### Crystals that contain chlorine: density, elastic constant C13 and volume per atom

The table below lists the density, elastic constant C13 and volume per atom of 8 crystals that contain chlorine, all calculated with LDA in SIESTA.

```
crystal    structure  density (g/cm³)  C13 (GPa)  volume per atom (Å³)
Ni2NCl         P-4m2              5.8        124                  11.9
Zr2BrN2Cl        R3m              5.2         19                  17.3
Mg2BrCl3        P3m1              3.0         11                  21.9
Pd2NCl         P-4m2              7.5        115                  14.5
Li4I3Cl         P3m1              3.4         12                  26.8
Mg4AsCl5       P-62m              2.4         14                  23.9
MgCl2      CdI2 type              2.5         11                  21.0
Hf2BrN2Cl        R3m              8.3         20                  16.7
```

- Of the crystals in the table, 4 contain nitrogen. Their mean elastic constant C13 is 70 GPa, while that of the rest is 12 GPa.
- Taken as a whole, the entries with a higher elastic constant C13 show a smaller volume per atom in most cases.
- The trend does not hold for Mg4AsCl5 and MgCl2. Although the elastic constant C13 of Mg4AsCl5 is higher (14 GPa compared with 11 GPa), its volume per atom of 23.9 Å³ is larger than the 21.0 Å³ of MgCl2.